### Calculated entropy at 298 K, bulk modulus and Grüneisen parameter of crystals that contain germanium

For each of the 11 crystals that contain germanium below, the entropy at 298 K, bulk modulus and Grüneisen parameter were calculated with PET-OMAD-S, using UPET.

```
crystal	structure	entropy at 298 K (J/(K·mol of atoms))	bulk modulus (GPa)	Grüneisen parameter at 300 K
SiGe3	P-4m2	29.5	70.04	0.5
ZnGeN2	R3m	18.3	158.10	0.9
MgGeN2	R3m	15.2	136.89	1.0
MgGeSe3	R-3	35.1	60.91	1.1
MgGeS3	R-3	26.4	75.51	1.2
SiGe3O8	Immm	12.8	236.04	1.3
CaMgGe	half-Heusler	32.8	45.74	1.3
Mg2SiGeO6	R3	12.8	183.96	1.3
CdGeO3	R-3	20.2	163.31	1.4
Hf2SiGeS2	P-4m2	28.0	134.25	1.5
Ni3Ge	Cu3Au type	28.9	208.22	2.1
```

- Of the crystals listed, SiGe3O8 has the highest bulk modulus (236.04 GPa) and CaMgGe the lowest (45.74 GPa).
- There is a broad tendency for the bulk modulus to fall as the entropy at 298 K rises, with some exceptions.
- The tendency does not hold for Ni3Ge and MgGeN2. Although Ni3Ge has a higher entropy at 298 K (28.9 J/(K·mol of atoms), against 15.2 J/(K·mol of atoms) for MgGeN2), its bulk modulus of 208.22 GPa is higher than the 136.89 GPa of MgGeN2.
- Among the 3 crystals that contain oxygen, the bulk modulus averages 194.44 GPa. Among the remaining crystals it averages 111.21 GPa.